## Density, formation energy, mean nearest-neighbour distance and band gap of crystals of four elements

Here we look at 16 crystals of four elements. Their density, formation energy, mean nearest-neighbour distance and band gap were calculated with r2SCAN+rVV10 in the unnamed plane-wave code and are given in the table.

| crystal | structure | density (g/cm³) | formation energy (eV/atom) | mean nearest-neighbour distance (Å) | band gap (eV) |
|---|---|---|---|---|---|
| Ba2NbAlO6 | Fm-3m | 6.478 | -3.310 | 2.1400 | 3.5 |
| Mg4HfTiO8 | C2/m | 4.814 | -3.239 | 1.9834 | 3.4 |
| Ca2TaInO6 | P4/mmm | 5.929 | -2.809 | 2.1152 | 1.4 |
| ZrTi2Pb3O9 | Cmmm | 8.199 | -2.627 | 2.0873 | 2.4 |
| Zn2AlInO5 | P6_3/mmc | 5.776 | -2.188 | 1.9423 | 2.1 |
| MgMoPb2O6 | I4/m | 8.415 | -2.039 | 2.0720 | 1.7 |
| ZnIn2SnO6 | R3 | 7.090 | -1.841 | 2.0473 | 1.9 |
| NbSn2BiO6 | Pmm2 | 6.548 | -1.744 | 2.0505 | 1.9 |
| Ti2VCN2 | P3m1 | 5.560 | -1.514 | 2.0817 | 0.0 |
| NbMoSeS3 | Pm | 5.220 | -1.102 | 2.4412 | 0.0 |
| Rb4Ni3Pd3S8 | C2 | 4.405 | -0.918 | 2.5068 | 1.1 |
| ZnSiPbSe4 | I-4 | 5.150 | -0.495 | 2.4078 | 1.2 |
| NiCu2Pd3Sn2 | Pmmm | 10.547 | -0.269 | 2.6872 | 0.0 |
| PdIClO8 | R3 | 4.208 | 0.028 | 1.6663 | 0.0 |
| CuPdSiGe3 | R3m | 6.861 | 0.041 | 2.4737 | 0.0 |
| Hf3Si4Ge4C3 | R3m | 6.904 | 0.181 | 2.1801 | 0.0 |

Among the crystals that contain oxygen, 9 in all, the mean band gap is 2.0 eV, while the remaining crystals average 0.3 eV. The band gap and the formation energy mostly move in opposite directions here. ZnSiPbSe4 and Ti2VCN2 go against this. Although ZnSiPbSe4 has the larger band gap of the two, 1.2 eV against 0.0 eV, its formation energy is higher, -0.495 eV/atom against -1.514 eV/atom.